## Volume per atom, lattice parameter c and density of crystals of space group Pmmm that contain boron

For 6 crystals of space group Pmmm that contain boron, we worked out the volume per atom, lattice parameter c and density. The method was PBEsol, and the program was the unnamed code. The table shows the values.

| crystal | volume per atom (Å³) | c (Å) | density (g/cm³) |
|---|---|---|---|
| WMoB8 | 8.418 | 5.76 | 7.23 |
| VWB4 | 8.202 | 5.24 | 9.38 |
| NbMnB4 | 8.367 | 5.21 | 6.32 |
| TaMnB4 | 8.346 | 5.19 | 9.26 |
| MnCrB4 | 7.346 | 5.16 | 5.66 |
| VMnB4 | 7.515 | 5.13 | 5.49 |

In the table, the lattice parameter c ranges from 5.13 Å for VMnB4 to 5.76 Å for WMoB8. So WMoB8 has the largest lattice parameter c and VMnB4 the smallest lattice parameter c. In most cases, a larger lattice parameter c goes with a larger volume per atom. There may be exceptions. VWB4 and NbMnB4 go against this trend. The lattice parameter c of VWB4 is larger (5.24 Å against 5.21 Å). But its volume per atom is smaller (8.202 Å³ against 8.367 Å³). In the series VMnB4 5.13 Å, NbMnB4 5.21 Å, TaMnB4 5.19 Å, one element moves down its group. The lattice parameter c does not change in one direction only.